We ran MACE-MPA-0 in MACE 0.3.16 on 13 crystals that contain silicon. What came out is the maximum zone-centre phonon frequency without LO shift and Poisson's ratio you see in the table.

```json
[
  {"crystal": "K2Si2O5 (I4_1/a)", "max. phonon at Γ, no LO shift (cm⁻¹)": 1094.71, "Poisson's ratio": 0.326},
  {"crystal": "Hf3Nb2SiN6 (P-3m1)", "max. phonon at Γ, no LO shift (cm⁻¹)": 510.19, "Poisson's ratio": 0.332},
  {"crystal": "HfNbSiC (R3m)", "max. phonon at Γ, no LO shift (cm⁻¹)": 497.38, "Poisson's ratio": 0.319},
  {"crystal": "Ti2V2Si3Ge (Pm)", "max. phonon at Γ, no LO shift (cm⁻¹)": 437.70, "Poisson's ratio": 0.239},
  {"crystal": "Co7Si4 (P-6m2)", "max. phonon at Γ, no LO shift (cm⁻¹)": 414.41, "Poisson's ratio": 0.347},
  {"crystal": "Pd4SiGe (P-6)", "max. phonon at Γ, no LO shift (cm⁻¹)": 384.40, "Poisson's ratio": 0.361},
  {"crystal": "Ti2Ni2SiGe (P2_1/m)", "max. phonon at Γ, no LO shift (cm⁻¹)": 379.53, "Poisson's ratio": 0.288},
  {"crystal": "Ti3Ir3Si2Ge (P-62m)", "max. phonon at Γ, no LO shift (cm⁻¹)": 373.56, "Poisson's ratio": 0.330},
  {"crystal": "Co3PdSi3Ge (Pm)", "max. phonon at Γ, no LO shift (cm⁻¹)": 372.85, "Poisson's ratio": 0.306},
  {"crystal": "Pt4Si3Ge (Pm)", "max. phonon at Γ, no LO shift (cm⁻¹)": 364.34, "Poisson's ratio": 0.350},
  {"crystal": "Zr2TiTa5Si4 (Cmm2)", "max. phonon at Γ, no LO shift (cm⁻¹)": 335.57, "Poisson's ratio": 0.275},
  {"crystal": "FeCoIrSi (F-43m)", "max. phonon at Γ, no LO shift (cm⁻¹)": 280.37, "Poisson's ratio": 0.389},
  {"crystal": "Zr3MoSi2 (Fmm2)", "max. phonon at Γ, no LO shift (cm⁻¹)": 238.56, "Poisson's ratio": 0.264}
]
```

Compare the maximum zone-centre phonon frequency without LO shift with the Poisson's ratio. There's no clear pattern in this table. Now group them. Crystals that contain titanium: 4 of them, mean Poisson's ratio 0.283. All the others: mean Poisson's ratio 0.333. The Poisson's ratio runs from 0.239 for Ti2V2Si3Ge up to 0.389 for FeCoIrSi.